### The mean nearest-neighbour distance and in-plane Young's modulus of single layers that contain oxygen

The table below gives the mean nearest-neighbour distance and in-plane Young's modulus of 7 single layers that contain oxygen. All values come from PET-MAD-S 1.6 calculations carried out in UPET.

| crystal | mean nearest-neighbour distance (Å) | in-plane Young's modulus (N/m) |
|---|---|---|
| MoO2 | 2.03 | 235 |
| WO2 | 2.04 | 231 |
| GeSnO4 | 1.95 | 144 |
| NiO | 1.88 | 129 |
| MgO | 1.99 | 115 |
| ZnO | 1.99 | 71 |
| PbO | 2.32 | 14 |

The mean nearest-neighbour distance does not follow the in-plane Young's modulus in any evident way here. MoO2 shows the highest in-plane Young's modulus in the table (235 N/m), while PbO shows the lowest (14 N/m).